The minimum optical phonon frequency, Debye temperature and estimated Vickers hardness of 8 crystals of three elements were calculated with VASP at the PBEsol level and are collected in the table.

```json
[
  {"crystal": "Si3Ge3N8", "structure": "C2", "min. optical phonon at Γ (cm⁻¹)": 179, "elastic Debye temperature (K)": 772.23, "estimated Vickers hardness (GPa)": 18.4},
  {"crystal": "Ge2SnN4", "structure": "R3m", "min. optical phonon at Γ (cm⁻¹)": 122, "elastic Debye temperature (K)": 633.70, "estimated Vickers hardness (GPa)": 18.9},
  {"crystal": "B2SbAs", "structure": "P-4m2", "min. optical phonon at Γ (cm⁻¹)": 152, "elastic Debye temperature (K)": 549.17, "estimated Vickers hardness (GPa)": 15.3},
  {"crystal": "Si5Sn2C", "structure": "Cmm2", "min. optical phonon at Γ (cm⁻¹)": 72, "elastic Debye temperature (K)": 402.08, "estimated Vickers hardness (GPa)": 6.6},
  {"crystal": "Al3In2P5", "structure": "R3m", "min. optical phonon at Γ (cm⁻¹)": 45, "elastic Debye temperature (K)": 396.89, "estimated Vickers hardness (GPa)": 5.9},
  {"crystal": "Ga2InP3", "structure": "Imm2", "min. optical phonon at Γ (cm⁻¹)": 76, "elastic Debye temperature (K)": 376.69, "estimated Vickers hardness (GPa)": 6.7},
  {"crystal": "Ga4In3P7", "structure": "R3m", "min. optical phonon at Γ (cm⁻¹)": 36, "elastic Debye temperature (K)": 358.07, "estimated Vickers hardness (GPa)": 6.2},
  {"crystal": "In4As3P", "structure": "R3m", "min. optical phonon at Γ (cm⁻¹)": 35, "elastic Debye temperature (K)": 249.37, "estimated Vickers hardness (GPa)": 4.2}
]
```

Of these crystals, Si3Ge3N8 has the highest minimum optical phonon frequency, at 179 cm⁻¹, whilst In4As3P has the lowest minimum optical phonon frequency, at 35 cm⁻¹. On the whole, the minimum optical phonon frequency is higher where the estimated Vickers hardness is higher. The tendency does not hold for Ge2SnN4 against Si3Ge3N8: the estimated Vickers hardness is higher for Ge2SnN4 (18.9 GPa against 18.4 GPa), whereas its minimum optical phonon frequency is lower (122 cm⁻¹ against 179 cm⁻¹). The mean minimum optical phonon frequency is 48 cm⁻¹ for the 4 crystals that contain indium and 131 cm⁻¹ for the others.